I calculated the band gaps of 10 crystals of three elements with r2SCAN+D3(BJ), using GPAW, and the table lists the results. The structures used here had been relaxed beforehand with PBE, not with the method of the calculations themselves. Of the quantities listed, only the mean atomic mass is not a calculated value, because it is given by the formula.

```
crystal          mean atomic mass (u)  band gap (eV)
SiGeO4 (P1)                     27.45            4.5
Ge2SnO6 (C2)                    40.00            3.1
Mg3ZnO4 (Imm2)                  25.29            3.0
SnSiO4 (Cmmm)                   35.13            2.6
MgZnO2 (Pmc2_1)                 30.42            2.6
ZnGeP2 (I-42d)                  49.99            1.4
HgZnTe2 (P3m1)                 130.29            0.3
ZnSnN2 (P-4m2)                  53.03            0.2
GaSbP2 (P3m1)                   63.36            0.0
Ga3As2N (P3m1)                  62.17            0.0
```

Where one crystal has a larger band gap than another, its mean atomic mass is usually lower. The tendency does not hold for Ge2SnO6 and MgZnO2: with 3.1 eV the band gap of Ge2SnO6 is larger than the 2.6 eV of MgZnO2, while the mean atomic mass of Ge2SnO6, 40.00 u, is higher than that of MgZnO2, 30.42 u. Averaged over the 5 crystals that contain oxygen, the band gap comes to 3.2 eV, against 0.4 eV for the rest.